Computed Debye temperature and longitudinal speed of sound for crystals of space group C2

For 9 crystals of space group C2, the Debye temperature and longitudinal speed of sound were calculated with SevenNet-l3i5 in SevenNet 0.13.0. The values are collected in the following table.

| crystal | elastic Debye temperature (K) | longitudinal speed of sound (km/s) |
|---|---|---|
| TaNbCN | 528.2 | 6.807 |
| Sc2TaNbO8 | 434.5 | 5.923 |
| Y2TaNbO8 | 438.4 | 5.875 |
| TiGe4SnO12 | 437.5 | 5.612 |
| LaYTa2O8 | 395.5 | 5.363 |
| La2TaNbO8 | 363.6 | 5.095 |
| Ga2In3As5 | 242.3 | 4.053 |
| K4ZrHfF12 | 279.3 | 3.978 |
| SnSiO4 | 276.8 | 3.780 |

Of all entries, TaNbCN shows the highest Debye temperature and Ga2In3As5 the lowest, with values of 528.2 K and 242.3 K. A crystal with a higher longitudinal speed of sound usually also has a higher Debye temperature, with some exceptions. Sc2TaNbO8 and Y2TaNbO8 run against this tendency. Sc2TaNbO8 has the higher longitudinal speed of sound of the two (5.923 km/s and 5.875 km/s), while its Debye temperature is lower (434.5 K and 438.4 K). Along Sc2TaNbO8 434.5 K, Y2TaNbO8 438.4 K, La2TaNbO8 363.6 K, where only one element changes down its group, the Debye temperature follows no single direction. The mean Debye temperature is 432.0 K among the 5 crystals that contain tantalum and 309.0 K among the others.